Table of band gap, mean nearest-neighbour distance and formation energy for crystals of space group Pm that contain nitrogen

The table below lists the band gap, mean nearest-neighbour distance and formation energy of 10 crystals of space group Pm that contain nitrogen, as calculated with PBEsol in CP2K. The column of mean atomic mass is given for reference and follows from the formula alone.

| crystal | band gap (eV) | mean nearest-neighbour distance (Å) | mean atomic mass (u) | formation energy (eV/atom) |
|---|---|---|---|---|
| AlGa3PN3 | 0.0 | 1.9833 | 39 | -0.4906 |
| Ta2NbPN2 | 0.0 | 2.1351 | 86 | -1.0113 |
| HfTiRu2N2 | 0.0 | 2.0683 | 76 | -0.7306 |
| Hf2GeSn3N8 | 0.7 | 1.9903 | 64 | -0.4094 |
| Ge2SnN4 | 0.9 | 1.8877 | 46 | 0.0700 |
| HfGe2N4 | 1.6 | 1.8839 | 54 | -0.6161 |
| Si3GeSn2N8 | 1.8 | 1.8010 | 36 | -0.4127 |
| HfSi3GeSnN8 | 2.0 | 1.8017 | 40 | -0.7470 |
| Hf2SiN4 | 2.1 | 1.8805 | 63 | -1.3681 |
| SiC2N4 | 2.3 | 1.5080 | 15 | 0.1286 |

The mean nearest-neighbour distance hardly distinguishes Ge2SnN4 from Hf2SiN4, at 1.8877 Å and 1.8805 Å, whereas their band gaps differ markedly, 0.9 eV against 2.1 eV. When the crystals are compared in pairs, the one with the larger mean nearest-neighbour distance usually has the smaller band gap. This does not hold for Hf2SiN4 compared with Si3GeSn2N8. With a larger mean nearest-neighbour distance, 1.8805 Å versus 1.8010 Å, Hf2SiN4 nonetheless has a larger band gap, 2.1 eV versus 1.8 eV.